### Computed ionisation energy and surface energy for films that contain cadmium

Below are 9 films that contain cadmium with their ionisation energy and surface energy. All values were calculated with PBE using GPAW 26.7.0.

```
crystal             crystal structure    film  ionisation energy (eV)  surface energy (J/m²)
CdF2(111)                    fluorite   9.5 Å                     8.3                  0.316
CdSO4(100)                     Pmn2_1  13.2 Å                     7.6                  0.314
CdSnO3(001)                      C2/m  14.4 Å                     7.1                  0.842
MgCdS2(11-20)                    P3m1   6.2 Å                     6.2                  0.449
MgCd2Te2Se(11-20)                P3m1   4.5 Å                     5.7                  0.201
CdSnTe3(11-20)                    R3m   8.7 Å                     4.8                 −0.002
Cd2SeS(11-20)                    R-3m   4.0 Å                     5.4                  0.305
MgCd3Te2Se2(11-20)               P3m1   6.8 Å                     5.6                  0.231
Cd5Te2Se3(100)                   Imm2   9.0 Å                     5.5                  0.225
```

The ionisation energy ranges from 4.8 eV for CdSnTe3(11-20) up to 8.3 eV for CdF2(111). In most cases, the crystals with a higher surface energy also show a higher ionisation energy. Cd2SeS(11-20) doesn't follow this tendency: its surface energy is higher than that of MgCd2Te2Se(11-20) (0.305 J/m² against 0.201 J/m²), yet its ionisation energy is lower (5.4 eV against 5.7 eV). For the 4 crystals that contain tellurium, the mean ionisation energy comes to 5.4 eV. The remaining crystals average 6.9 eV.